**Results for crystals of three elements: minimum direct gap, density and elastic constant C13**

The table lists the minimum direct gap, density and elastic constant C13 of 7 crystals of three elements, calculated with PBEsol in VASP 6.6.1.

```
crystal	structure	minimum direct gap (eV)	density (g/cm³)	C13 (GPa)
ZnGeAs2	I-42d	0.147	5.33	50.40
Sc2InN3	I4/mmm	0.460	5.84	122.61
Y2InN3	P-3m1	1.919	6.77	92.44
LiAgCl2	R3m	2.222	3.40	25.31
NaScS2	R-3m	2.387	2.79	29.39
Li3NbO8	I-42m	2.441	3.20	24.84
LiAgF2	R-3m	3.102	5.41	32.79
```

Where the elastic constant C13 is higher, the density is usually higher too. Compare ZnGeAs2 with LiAgF2: the elastic constant C13 is 50.40 GPa against 32.79 GPa, while the density is 5.33 g/cm³ against 5.41 g/cm³, so ZnGeAs2 has the lower density despite the higher elastic constant C13. Averaged over the 3 crystals that contain lithium, the elastic constant C13 is 27.65 GPa, against 73.71 GPa for the rest.